For 7 crystals of space group Cm that contain nitrogen, the table reports the transverse speed of sound, lattice parameter c and formation energy as calculated with PBEsol in Quantum ESPRESSO 7.5. Calculations of this kind do not show whether all of these crystals can be made. Some of them exist only on paper.

| crystal | transverse speed of sound (km/s) | c (Å) | formation energy (eV/atom) |
|---|---|---|---|
| AsP2N5 | 4.612 | 4.54 | -0.05 |
| Sc2AlInN4 | 4.920 | 5.40 | -1.26 |
| YSc2AlN4 | 5.058 | 5.56 | -1.74 |
| AlGa2P2N | 3.862 | 5.07 | -0.47 |
| BaSrHN | 2.174 | 6.61 | -0.64 |
| YSc2InN4 | 4.444 | 5.69 | -1.43 |
| ScAl3N4 | 4.932 | 5.60 | -1.50 |

- The formation energy and the transverse speed of sound mostly run in opposite directions: a higher formation energy usually comes with a lower transverse speed of sound.
- Compared with BaSrHN, AsP2N5 has a higher formation energy (-0.05 eV/atom against -0.64 eV/atom) and still a transverse speed of sound that is higher (4.612 km/s against 2.174 km/s).
- The table places YSc2AlN4 at the top in transverse speed of sound with 5.058 km/s and BaSrHN at the bottom with 2.174 km/s.
- Averaged over the 4 crystals that contain scandium, the transverse speed of sound is 4.838 km/s. The remaining crystals average 3.549 km/s.